Below, the table shows the minimum direct gap, density and volume per atom of 12 crystals of space group I4_1/amd, as we calculate them with PBE in GPAW. We obtain the mean atomic mass from the formula, not from the calculations.

```
crystal  mean atomic mass (u)  minimum direct gap (eV)  density (g/cm³)  volume per atom (Å³)
NbBO4                    28.0                      2.7             5.14                  9.03
LiLuO2                   53.5                      3.8             7.24                 12.26
YInN2                    57.9                      1.3             6.93                 13.89
LaVO4                    42.3                      3.0             4.53                 15.52
ZrTiO4                   33.8                      3.4             4.50                 12.50
ZrSiO4                   30.6                      4.8             4.53                 11.20
HfO2                     70.2                      4.6             8.11                 14.37
NaBiS2                   74.0                      1.0             5.13                 23.95
LiBiO2                   62.0                      0.5             7.40                 13.92
SrCu2O2                  49.3                      1.8             5.39                 15.20
CeO2                     57.4                      1.7             5.21                 18.30
YPO4                     30.6                      5.8             4.15                 12.26
```

Crystals with a higher mean atomic mass tend to have a higher density as well. Compared with LiLuO2, NaBiS2 goes against the trend. It has a higher mean atomic mass, 74.0 u instead of 53.5 u, and still its density of 5.13 g/cm³ is lower than the 7.24 g/cm³ of LiLuO2. The volume per atom explains the result. It is 23.95 Å³ for NaBiS2 and 12.26 Å³ for LiLuO2. Density is mean atomic mass divided by this volume, so the roomier structure of NaBiS2 makes it the less dense crystal despite its heavier atoms. YInN2 and CeO2 have nearly the same mean atomic mass (57.9 u and 57.4 u), but their densities differ clearly (6.93 g/cm³ and 5.21 g/cm³). At 8.11 g/cm³, the density of HfO2 is the highest density in the table. The lowest density belongs to YPO4, with 4.15 g/cm³.